Calculated work function and mean nearest-neighbour distance for films that contain silicon

Calculated values of work function and mean nearest-neighbour distance follow for 9 films that contain silicon. Method: PBEsol. Program: Quantum ESPRESSO.

```
crystal          crystal structure                    film  work function (eV)  mean nearest-neighbour distance (Å)
CaMnSi(100)                 P4/nmm                   3.9 Å               2.781                                 2.53
VSi2(0001)                  P6_422                   6.3 Å               4.247                                 2.47
PtSi(001)                     Pnma                  11.8 Å               4.770                                 2.40
CrRu2Si(110)               Heusler                   4.1 Å               4.750                                 2.47
ZrTiSi2(010)                     –  8 Å, Zr at the surface               3.379                                 2.63
WSiC2(11-20)                   R3m                   9.3 Å               4.726                                 1.89
Mo2Si3Ge(010)                 Amm2                   6.8 Å               4.266                                 2.56
Si3Ge5C2(11-20)                R3m                   7.2 Å               4.711                                 2.12
LaNiPtSi2(100)                I4mm                   6.3 Å               4.054                                 2.47
```

The work function ranges from 2.781 eV for CaMnSi(100) to 4.770 eV for PtSi(001). Crystals with a larger mean nearest-neighbour distance mostly have a smaller work function. The trend fails for PtSi(001) and WSiC2(11-20). Of the two, PtSi(001) has the larger mean nearest-neighbour distance, at 2.40 Å against 1.89 Å. Yet its work function of 4.770 eV is larger than the 4.726 eV of WSiC2(11-20).